## Table of mean nearest-neighbour distance and surface energy for films that contain nitrogen

Here is a table of 15 films that contain nitrogen with their mean nearest-neighbour distance and surface energy, all calculated with MACE-MPA-0 in MACE.

```
crystal	crystal structure	film	mean nearest-neighbour distance (Å)	surface energy (J/m²)
In3AsPN(11-20)	P3m1	8.1 Å	2.351	0.3
YScN2(110)	P4/mmm	11.8 Å	2.280	1.0
ZrHfCN(11-20)	R3m	8.2 Å	2.195	2.9
ZrTiN2(110)	P4/mmm	6.6 Å	2.179	1.3
Ti2CN(110)	P4/mmm	8.5 Å	2.086	2.0
HfTi2N3(110)	I4/mmm	8.7 Å	2.081	1.3
TiNbN2(11-20)	P-6m2	7.4 Å	2.069	2.3
ZrTiNbN3(11-20)	P3m1	6.2 Å	2.059	2.1
Mo2N(10-11)	R-3m	4.9 Å	2.053	1.6
WMoN2(100)	Imm2	4.3 Å	2.025	2.1
GaInN2(11-20)	P3m1	6.7 Å	1.962	1.2
Ti3CN2(100)	P2_1/m	5.2 Å	1.941	3.0
AlGa2N3(100)	Cmc2_1	14.2 Å	1.902	1.6
ZnGeN2(010)	P2_1/c	9.6 Å	1.882	1.3
Ge3N4(0001)	P6_3/m	4.6 Å	1.802	1.7
```

Of all the entries, Ti3CN2(100) comes out with the highest surface energy (3.0 J/m²) and In3AsPN(11-20) with the lowest (0.3 J/m²). I could not see any consistent connection between the mean nearest-neighbour distances and the surface energies in this set. Among the crystals, 3 contain carbon. Their average surface energy is 2.6 J/m², against 1.5 J/m² for the rest of the table. A similar mean nearest-neighbour distance does not mean a similar surface energy. GaInN2(11-20) has 1.962 Å and Ti3CN2(100) has 1.941 Å, yet the surface energies are 1.2 J/m² and 3.0 J/m².